Calculations with LDA, carried out in SIESTA 5.4.2, gave the work function and maximum atomic spin moment of 10 films that contain iron shown in the table. All crystal structures had been relaxed with PBEsol before these calculations.

| crystal | crystal structure | film | work function (eV) | max. spin moment of an atom (μB) |
|---|---|---|---|---|
| KFeCl3(001) | Pnma | 14.2 Å | 4.236 | 3.47 |
| Fe2Ni3(100) | C2/m | 7.1 Å | 4.271 | 3.02 |
| FeNi3(311) | Cu3Au type | 6.3 Å | 4.587 | 3.09 |
| FeNi(10-10) | R-3m | 5.7 Å | 4.652 | 2.96 |
| AlFe3(110) | Fm-3m | 6.0 Å | 4.812 | 2.39 |
| AlFe(110) | CsCl type | 6.2 Å | 4.814 | 1.60 |
| FeB(001) | Pnma | 5.9 Å | 4.892 | 1.97 |
| MnFe2Ni3(001) | P2/m | 18.2 Å | 4.958 | 2.80 |
| FeCo(010) | Cmme | 5.9 Å | 5.021 | 2.69 |
| FeB4(010) | Pnnm | 7.9 Å | 6.004 | 0.34 |

The largest maximum atomic spin moment in the set belonged to KFeCl3(001), at 3.47 μB, while FeB4(010) had the smallest maximum atomic spin moment, at 0.34 μB. Crystals with a larger maximum atomic spin moment generally had a smaller work function, although the trend was not strict.

An exception was FeCo(010), whose maximum atomic spin moment of 2.69 μB exceeded the 1.60 μB of AlFe(110), while its work function of 5.021 eV was larger than the 4.814 eV of AlFe(110). A further exception was found for MnFe2Ni3(001) and AlFe3(110). Although the maximum atomic spin moment of MnFe2Ni3(001) was larger (2.80 μB vs. 2.39 μB), its work function of 4.958 eV was larger than the 4.812 eV of AlFe3(110).